# Volume per atom and density across crystals that contain nitrogen

Here are 13 crystals that contain nitrogen with their volume per atom and density. These values come from PET-OMat-S calculations run in UPET 0.3.1. Keep in mind that the mean atomic mass comes from the formula, not from the calculations.

| crystal | structure | mean atomic mass (u) | volume per atom (Å³) | density (g/cm³) |
|---|---|---|---|---|
| NaAg2BN2 | I4/mmm | 46.26 | 14.69 | 5.2 |
| ScAl6GaN8 | C2/m | 24.29 | 9.03 | 4.5 |
| Al4Ga4PN7 | Cm | 32.24 | 12.19 | 4.4 |
| CuCSN | P6_3mc | 30.41 | 17.52 | 2.9 |
| AlGa4InN6 | Cmmm | 42.06 | 10.19 | 6.9 |
| Hf2Ti3N5 | C2/m | 57.06 | 10.55 | 9.0 |
| Li12ReMoN8 | P-4m2 | 21.70 | 9.91 | 3.6 |
| Hf2Ti3CN4 | C2/m | 56.86 | 10.70 | 8.8 |
| TaNb3P3N | Pm | 70.82 | 14.90 | 7.9 |
| LiAgPbN2 | P-4m2 | 70.00 | 15.66 | 7.4 |
| YAl4InN6 | Cm | 32.97 | 12.39 | 4.4 |
| ScAlBN3 | P3m1 | 20.79 | 10.42 | 3.3 |
| Sc3Al3Ga2N8 | Pm | 29.21 | 12.28 | 3.9 |

There is a general tendency for the density to be higher when the mean atomic mass is higher, but it is a tendency, not a strict rule. CuCSN and ScAl6GaN8 go against the trend. The mean atomic mass is higher for CuCSN (30.41 u versus 24.29 u), but the density of CuCSN (2.9 g/cm³) is lower than that of ScAl6GaN8 (4.5 g/cm³). Why is CuCSN less dense than ScAl6GaN8 when its atoms are heavier? Each atom takes up more space, 17.52 Å³ against 9.03 Å³, and that more than makes up for the extra mass. The mean density is 3.9 g/cm³ for the 3 crystals that contain scandium and 6.1 g/cm³ for all the others. The density ranges from 2.9 g/cm³ for CuCSN up to 9.0 g/cm³ for Hf2Ti3N5.